## Survey of substitution energy, density of states near the Fermi level and change in volume per atom in tantalum-doped crystals

This table collects the substitution energy, density of states near the Fermi level and change in volume per atom of 7 tantalum-doped crystals. The values come from PBEsol calculations carried out in the unnamed code.

```
crystal   crystal structure                                                               defect  substitution energy (eV)  DOS within 0.4 eV of the Fermi level (states/eV per atom)  change in volume (%)
Ti4NbRu5               P4/m                                           Ta-doped, cell of 30 atoms                      0.89                                                        0.5                   0.6
Hf2Ge                I4/mcm                                           Ta-doped, cell of 24 atoms                      0.46                                                        0.4                  -1.0
Nb3In                 Pm-3n                                           Ta-doped, cell of 32 atoms                      0.14                                                        1.3                   0.0
Ru                      hcp                                           Ta-doped, cell of 36 atoms                     -0.59                                                        0.8                   0.8
ZrHfWMo3                R3m                                           Ta-doped, cell of 24 atoms                      0.05                                                        0.6                   0.7
Nb3W                   Pmmm  Ta-doped, −0.8% biaxial strain in the (100) plane, cell of 32 atoms                      0.03                                                        1.0                   0.0
BaSi2             CdI2 type                                           Ta-doped, cell of 27 atoms                      2.87                                                        0.4                  -2.1
```

The change in volume per atom ranges from -2.1 % for Ta-doped BaSi2 to 0.8 % for Ta-doped Ru. Crystals with a higher substitution energy tend to have a smaller change in volume per atom. The trend does not hold for Ta-doped Ti4NbRu5 against Ta-doped Nb3In. Although Ta-doped Ti4NbRu5 has a higher substitution energy, 0.89 eV compared with 0.14 eV, its change in volume per atom of 0.6 % is larger than the 0.0 % of Ta-doped Nb3In. Defect energies are given for neutral defects, with atoms exchanged with the pure elements.